This table gives the band gap, lattice parameter a and formation energy of 9 crystals of space group P3m1 that contain iodine. The values are results of calculations with rVV10 in the unnamed plane-wave code.

| crystal | band gap (eV) | a (Å) | formation energy (eV/atom) |
|---|---|---|---|
| Sn3I5Br | 1.508 | 4.51 | -0.9106 |
| BiTeI | 1.007 | 4.44 | -0.5315 |
| AsTeI | 0.882 | 4.13 | -0.3060 |
| SbTeI | 0.713 | 4.35 | -0.4229 |
| Ga2PI | 0.380 | 3.97 | -0.2660 |
| Ga2BiI | 0.000 | 4.38 | -0.1581 |
| Ga2SbI | 0.000 | 4.33 | -0.2016 |
| Mn2PI | 0.000 | 4.01 | -0.0984 |
| Ga2IN | 0.000 | 3.32 | -0.0679 |

Going down the group in the series AsTeI 0.882 eV, SbTeI 0.713 eV, BiTeI 1.007 eV, the band gap changes direction along the way. Crystals with a higher formation energy tend to have a smaller band gap. The rule is not strict. AsTeI is an exception. Its formation energy is higher than that of SbTeI (-0.3060 eV/atom against -0.4229 eV/atom). Yet its band gap, 0.882 eV, is larger than that of SbTeI, 0.713 eV. We may divide the table into two groups. The 4 crystals that contain gallium have a mean band gap of 0.095 eV. The others have one of 0.822 eV.